### Calculation record: maximum gap near the Fermi level and maximum atomic spin moment of point defects in crystals that contain tin

Calculations with PBEsol+D3(BJ) in SIESTA 5.4.2 gave the maximum gap near the Fermi level and maximum atomic spin moment of 6 point defects in crystals that contain tin, which the table reports. The crystal structures were relaxed beforehand with PBE.

| crystal | crystal structure | defect | max. gap near the Fermi level (eV) | max. spin moment of an atom (μB) |
|---|---|---|---|---|
| Sn3N4 | Fd-3m | Al-doped, cell of 28 atoms | 0.333 | 0.119 |
| Mg4Si3SnN8 | C2 | Ga-doped, cell of 32 atoms | 2.587 | 0.124 |
| Si2SnO6 | C2 | Ga-doped, cell of 36 atoms | 3.086 | 0.147 |
| Mg2SiSnN4 | C2 | Bi-doped, cell of 32 atoms | 1.179 | 0.254 |
| SnO2 | P4_2/mnm | Sn vacancy, cell of 23 atoms | 0.653 | 0.649 |
| GeSnO4 | Cmmm | N-doped, cell of 24 atoms | 0.406 | 0.702 |

No consistent trend connects the maximum atomic spin moment with the maximum gap near the Fermi level here.